Table of c-axis Drude plasma energy, c-axis product of resistivity and mean free path and density of states near the Fermi level, crystals of the WC type

Set: 7 crystals of the WC type. Quantities: c-axis Drude plasma energy, c-axis product of resistivity and mean free path and density of states near the Fermi level. Source: PBEsol calculations in FLEUR MaX-R8.1. Structures come from an earlier relaxation with PBE. Mean atomic mass comes from the formula, not from the calculations.

| crystal | c-axis Drude plasma energy (eV) | mean atomic mass (u) | c-axis product of resistivity and mean free path (×10⁻¹⁶ Ω m²) | DOS within 0.2 eV of the Fermi level (states/eV per atom) |
|---|---|---|---|---|
| AlCu | 6.32 | 45.3 | 12.437 | 0.245 |
| NbN | 1.36 | 53.5 | 78.789 | 0.117 |
| NbP | 2.61 | 61.9 | 32.556 | 0.268 |
| AlAg | 6.91 | 67.4 | 11.850 | 0.256 |
| LiIr | 0.50 | 99.6 | 864.940 | 0.649 |
| LiPt | 3.33 | 101.0 | 32.060 | 0.312 |
| IrRu | 7.83 | 146.6 | 4.884 | 0.958 |

The order by c-axis product of resistivity and mean free path is the order by c-axis Drude plasma energy turned around, row for row. Of all entries, LiIr shows the largest c-axis product of resistivity and mean free path, 864.940 ×10⁻¹⁶ Ω m². At the other end is IrRu, with 4.884 ×10⁻¹⁶ Ω m².